I ran PET-OMAD-S calculations in UPET 0.3.1 for 15 films that contain niobium, and the table collects the resulting surface energy and mean nearest-neighbour distance.

| crystal | crystal structure | film | surface energy (J/m²) | mean nearest-neighbour distance (Å) |
|---|---|---|---|---|
| Nb2AsP(100) | Imm2 | 6.7 Å | 2.48 | 2.478 |
| Nb3VC2(11-20) | P3m1 | 4.6 Å | 3.02 | 2.046 |
| TaNb(100) | Cmmm | 8.2 Å | 2.56 | 2.749 |
| Nb2CN(10-10) | R-3m | 3.6 Å | 2.52 | 2.053 |
| NbAs(100) | I4_1md | 3.4 Å | 2.02 | 2.517 |
| Ta2Nb3WC6(100) | C2/m | 4.7 Å | 3.28 | 2.150 |
| NbP(110) | I4_1md | 8.2 Å | 2.38 | 2.468 |
| Nb2S5(010) | Pmmn | 22.6 Å | 0.56 | 2.270 |
| NbIrGe(001) | Pnma | 11.2 Å | 2.45 | 2.522 |
| TaNbO5(100) | Pmn2_1 | 7.7 Å | 0.69 | 1.866 |
| NbMo2(100) | Fmmm | 6.4 Å | 3.30 | 2.590 |
| TaNbCN(11-20) | R-3m | 7.8 Å | 2.97 | 2.117 |
| TiNbGe2(100) | Cmmm | 5.4 Å | 1.90 | 2.618 |
| TiNbSi3Ge(100) | C2 | 8.4 Å | 1.92 | 2.541 |
| ZrNb2(010) | Fmmm | 14.8 Å | 1.71 | 2.769 |

In this table there is no clear relation between the surface energy and the mean nearest-neighbour distance. The surface energy is almost identical for Ta2Nb3WC6(100) (3.28 J/m²) and NbMo2(100) (3.30 J/m²), while the mean nearest-neighbour distance is quite different: 2.150 Å against 2.590 Å.